## Crystals of space group Pmc2_1 that contain nitrogen: formation energy, lattice parameter a and density

Listed here are formation energy, lattice parameter a and density for 6 crystals of space group Pmc2_1 that contain nitrogen. They were obtained from calculations with UPET 0.3.1 at the PET-OMAD-S+D3(BJ) level. The mean atomic mass requires no calculation beyond the formula of each crystal.

```
crystal,formation energy (eV/atom),a (Å),mean atomic mass (u),density (g/cm³)
AlBN2,-1.253,2.81,16,3.4
ScGaN2,-1.217,3.33,36,4.8
GaAlN2,-1.118,3.13,31,4.8
YGaN2,-1.108,3.47,47,5.6
InAlN2,-0.787,3.27,42,5.6
GaInN2,-0.351,3.32,53,6.7
```

The mean atomic mass and the lattice parameter a broadly rise together: a higher mean atomic mass usually comes with a larger lattice parameter a. A counterexample is InAlN2 against ScGaN2: its mean atomic mass is higher (42 u against 36 u), but its lattice parameter a of 3.27 Å is smaller than the 3.33 Å of ScGaN2. Averaged over the 3 crystals that contain aluminium, the lattice parameter a is 3.07 Å, against 3.37 Å for the remaining crystals. YGaN2 has the largest lattice parameter a in this set (3.47 Å). The smallest value is that of AlBN2 (2.81 Å).